Computed density of states near the Fermi level and maximum atomic spin moment for point defects in crystals that contain manganese

For 9 point defects in crystals that contain manganese, we calculated the density of states near the Fermi level and maximum atomic spin moment with LDA, using CP2K, and the results are collected in the table below. All structures had previously been relaxed with PBEsol, a different method from the one used for the properties.

| crystal | crystal structure | defect | DOS within 0.4 eV of the Fermi level (states/eV per atom) | max. spin moment of an atom (μB) |
|---|---|---|---|---|
| Mn2SO | R-3m | O vacancy, cell of 27 atoms | 0.59 | 4.197 |
| Na2Mn2SbAs | P4mm | Ge-doped, cell of 24 atoms | 0.66 | 2.533 |
| MnTe | NiAs type | C interstitial, cell of 33 atoms | 0.83 | 4.029 |
| Mn3Te2Se | P-3m1 | Te-on-Mn antisite (next to 6 Te), cell of 24 atoms | 0.71 | 4.390 |
| MnO2 | rutile | O vacancy, cell of 23 atoms | 0.32 | 3.244 |
| MnCuSb | I-4m2 | Cd-doped, cell of 24 atoms | 0.37 | 4.204 |
| MnNiSb | half-Heusler | 12.5% Ge | 0.30 | 3.905 |
| Mn2CoNiSb2 | R3m | Bi-doped, cell of 24 atoms | 0.44 | 3.744 |
| MnAlGe | P4/nmm | 25% Sn | 0.60 | 2.077 |

Among these crystals, the Te-on-Mn antisite in Mn3Te2Se has the largest maximum atomic spin moment at 4.390 μB, while MnAlGe with 25% Sn has the smallest at 2.077 μB. The data give no clear sign that the density of states near the Fermi level depends on the maximum atomic spin moment in this set. With an almost equal maximum atomic spin moment, 4.197 μB for the O vacancy in Mn2SO and 4.204 μB for Cd-doped MnCuSb, the two crystals still differ clearly in their density of states near the Fermi level: 0.59 states/eV per atom against 0.37 states/eV per atom.